Minimum direct gap and density of crystals of three elements

For 19 crystals of three elements, the minimum direct gap and density given here were computed with PBE, using VASP. The mean atomic mass in the table is not a calculated result but follows directly from the chemical formula.

<table>
<tr><th>crystal</th><th>structure</th><th>mean atomic mass (u)</th><th>minimum direct gap (eV)</th><th>density (g/cm³)</th></tr>
<tr><td>Ag2SO4</td><td>Fddd</td><td>44.54</td><td>1.4</td><td>5.1</td></tr>
<tr><td>SnSiO4</td><td>I4_1/amd</td><td>35.13</td><td>1.9</td><td>5.3</td></tr>
<tr><td>Sr2SO</td><td>R-3m</td><td>55.82</td><td>2.9</td><td>4.1</td></tr>
<tr><td>Na2NiO2</td><td>Cmc2_1</td><td>27.33</td><td>1.1</td><td>3.7</td></tr>
<tr><td>CaSeO4</td><td>F-43m</td><td>30.51</td><td>2.6</td><td>2.9</td></tr>
<tr><td>CuBiBr4</td><td>R-3m</td><td>98.69</td><td>0.7</td><td>5.5</td></tr>
<tr><td>Na2MoO4</td><td>spinel</td><td>29.42</td><td>4.4</td><td>3.5</td></tr>
<tr><td>NaRhO2</td><td>Fd-3m</td><td>39.47</td><td>1.3</td><td>5.9</td></tr>
<tr><td>InAlN2</td><td>Pmc2_1</td><td>42.45</td><td>1.3</td><td>5.4</td></tr>
<tr><td>SrLiN</td><td>P4_2/mmc</td><td>36.19</td><td>0.8</td><td>3.3</td></tr>
<tr><td>AgPSe2</td><td>C2/m</td><td>74.20</td><td>0.2</td><td>5.1</td></tr>
<tr><td>Ga3InN4</td><td>Amm2</td><td>47.50</td><td>0.6</td><td>6.2</td></tr>
<tr><td>GaHO2</td><td>Pnma</td><td>25.68</td><td>3.3</td><td>5.0</td></tr>
<tr><td>Mg2CdO3</td><td>P3m1</td><td>34.84</td><td>1.0</td><td>4.2</td></tr>
<tr><td>Mg2Zn3O5</td><td>C2/m</td><td>32.47</td><td>2.6</td><td>5.4</td></tr>
<tr><td>Al7GaN8</td><td>P3m1</td><td>23.17</td><td>3.4</td><td>3.6</td></tr>
<tr><td>MgCd3Te4</td><td>P3m1</td><td>108.99</td><td>0.9</td><td>5.1</td></tr>
<tr><td>AlGa2Sb3</td><td>I-4m2</td><td>88.62</td><td>0.2</td><td>4.9</td></tr>
<tr><td>V2Zn3O8</td><td>Cmce</td><td>32.77</td><td>2.7</td><td>4.7</td></tr>
</table>

On the whole, the minimum direct gap runs against the mean atomic mass. Where the mean atomic mass is higher, the minimum direct gap is usually smaller. Not every pair follows it, however. For Sr2SO the mean atomic mass is 55.82 u and for Na2NiO2 it is 27.33 u, so Sr2SO has the higher mean atomic mass, but its minimum direct gap of 2.9 eV is larger than the 1.1 eV found for Na2NiO2. Another departure from the trend appears with Ag2SO4 and Mg2CdO3. Although the mean atomic mass of Ag2SO4 is higher (44.54 u compared with 34.84 u for Mg2CdO3), its minimum direct gap (1.4 eV) is larger than that of Mg2CdO3 (1.0 eV).